This data set lists the mean nearest-neighbour distance, density of states near the Fermi level and surface energy of 10 films that contain hafnium, all calculated with PBEsol in VASP.

| crystal | crystal structure | film | mean nearest-neighbour distance (Å) | DOS within 0.2 eV of the Fermi level (states/eV per atom) | surface energy (J/m²) |
|---|---|---|---|---|---|
| Hf2Au(001) | I4/mmm | 11.5 Å | 2.9118 | 1.4 | 2.916 |
| ZrHfZn(110) | I4mm | 11.4 Å | 2.8190 | 1.0 | 1.856 |
| ScHfSi(10-10) | P6_3/mmc | 8.1 Å | 2.7579 | 1.1 | 1.745 |
| HfCoNiSi2(010) | C2/m | 7.4 Å | 2.3181 | 1.0 | 2.660 |
| Hf2NbC3(001) | I4/mmm | 20.4 Å | 2.2252 | 0.2 | 1.910 |
| Hf3Ti2C5(010) | Immm | 6.8 Å | 2.1903 | 0.2 | 1.896 |
| Hf2SiC(100) | Imm2 | 7.7 Å | 2.1803 | 0.7 | 2.024 |
| Hf5NbN6(100) | C2/m | 14.2 Å | 2.1785 | 0.5 | 3.073 |
| HfNbN2(001) | Pmmn | 5.3 Å | 2.1436 | 0.6 | 2.436 |
| HfTiSiC(100) | Pmn2_1 | 7.6 Å | 2.1171 | 0.4 | 2.036 |

Among the crystals, 4 contain carbon. Their mean density of states near the Fermi level is 0.4 states/eV per atom, compared with 0.9 states/eV per atom for the others. In most cases, a crystal whose density of states near the Fermi level is higher also has a mean nearest-neighbour distance that is larger, although there are exceptions. Compare HfNbN2(001) with Hf2NbC3(001). Although HfNbN2(001) has the higher density of states near the Fermi level (0.6 states/eV per atom, against 0.2 states/eV per atom for Hf2NbC3(001)), its mean nearest-neighbour distance of 2.1436 Å is smaller than the 2.2252 Å of Hf2NbC3(001). Another case is Hf5NbN6(100), whose density of states near the Fermi level of 0.5 states/eV per atom is higher than the 0.2 states/eV per atom of Hf3Ti2C5(010), while its mean nearest-neighbour distance, 2.1785 Å, is smaller than the 2.1903 Å of Hf3Ti2C5(010).